VASP calculations with LDA give the band gap and ionisation energy listed here for 10 films with (10-10) faces. Atomic positions and cells were first relaxed with PBE.

```
crystal         crystal structure              film  band gap (eV)  ionisation energy (eV)
InSb(10-10)              wurtzite            16.2 Å          0.214                    4.72
InAs(10-10)              wurtzite            11.3 Å          0.440                    5.10
BP(10-10)                wurtzite             8.3 Å          0.656                    5.34
SiGe3(10-10)               P6_3mc  10.4 Å, H-capped          0.684                    4.55
GaAs(10-10)              wurtzite            10.6 Å          0.734                    5.13
ScInS3(10-10)            P6_3/mmc            14.4 Å          0.774                    5.80
ZnO(10-10)               wurtzite             8.5 Å          0.999                    6.23
GaN(10-10)               wurtzite            11.2 Å          1.419                    6.01
MgZnSe2(10-10)             P6_3mc             7.2 Å          1.717                    6.15
AlN(10-10)               wurtzite            10.8 Å          2.609                    5.94
```

A larger band gap is mostly found in crystals whose ionisation energy is higher. An exception: ZnO(10-10) has a higher ionisation energy than AlN(10-10) (6.23 eV against 5.94 eV), while its band gap is smaller (0.999 eV against 2.609 eV). InAs(10-10) and SiGe3(10-10) likewise go against the tendency. The ionisation energy of InAs(10-10) is higher (5.10 eV against 4.55 eV), and still its band gap is smaller (0.440 eV against 0.684 eV). Ionisation energy ranges from 4.55 eV for SiGe3(10-10) to 6.23 eV for ZnO(10-10).